A table of volume per atom, maximum atomic spin moment and formation energy for crystals of space group P4/m

The table lists the volume per atom, maximum atomic spin moment and formation energy of 15 crystals of space group P4/m, all calculated with PBE in VASP.

```
crystal        volume per atom (Å³)  max. spin moment of an atom (μB)  formation energy (eV/atom)
Fe5CoRh4                      13.17                               3.1                      -0.033
Ca7Fe4Ge13                    19.74                               1.3                      -0.413
V5CrRu10B4                    12.21                               1.2                      -0.313
TaNb5Co10C4                   11.57                               0.7                      -0.039
Fe5Rh4Ir                      13.63                               3.2                      -0.015
Hf4Ga5Ni                      17.39                               0.0                      -0.382
FeCoMo4B4                     10.44                               1.8                      -0.441
Hf5CrRu10B4                   13.63                               0.0                      -0.610
Nb5CrRu10B4                   13.21                               1.6                      -0.401
V5CrAs4                       14.80                               2.8                      -0.412
Ba4Ca3Mg13Ni4                 28.38                               0.0                      -0.018
Nb5FeRh10C4                   13.43                               3.0                       0.063
Fe5NiRh4                      13.20                               3.2                      -0.007
Nb5CrRu10C4                   13.15                               2.5                      -0.021
Ca7Fe4Pb13                    27.89                               2.3                      -0.136
```

The volume per atom ranges from 10.44 Å³ for FeCoMo4B4 up to 28.38 Å³ for Ba4Ca3Mg13Ni4. In this table, the volume per atom and the maximum atomic spin moment show no clear relation to each other. A mean volume per atom of 25.34 Å³ belongs to the 3 crystals that contain calcium, and one of 13.32 Å³ to all the others. Hf5CrRu10B4 and Nb5FeRh10C4 have nearly the same volume per atom, 13.63 Å³ and 13.43 Å³, but clearly different maximum atomic spin moments, 0.0 μB and 3.0 μB.